We report the elastic constant C44, mean nearest-neighbour distance and density of 8 crystals that contain silver. All values were obtained from PET-OMAD-S calculations performed with UPET.

```
crystal,structure,C44 (GPa),mean nearest-neighbour distance (Å),density (g/cm³)
Mg2Ag,P6_3/mmc,1.85,2.85,4.291
MgZnAgSn,F-43m,6.61,2.92,6.870
V3Ag,Cu3Au type,70.84,2.70,7.779
InAg,CsCl type,0.38,2.97,9.205
AgPd2Sn,F-43m,68.13,2.77,11.123
AlAgRuW,F-43m,46.04,2.69,11.677
AgPd2Bi,Heusler,50.12,2.84,12.482
AgAu3,Cu3Au type,35.36,2.88,17.220
```

- The data indicate an inverse tendency: where the elastic constant C44 is higher, the mean nearest-neighbour distance is mostly smaller.
- One departure from the trend concerns AgPd2Sn and AlAgRuW: the elastic constant C44 of AgPd2Sn is higher (68.13 GPa versus 46.04 GPa), yet its mean nearest-neighbour distance (2.77 Å) is larger than that of AlAgRuW (2.69 Å).
- The elastic constant C44 ranges from 0.38 GPa for InAg to 70.84 GPa for V3Ag.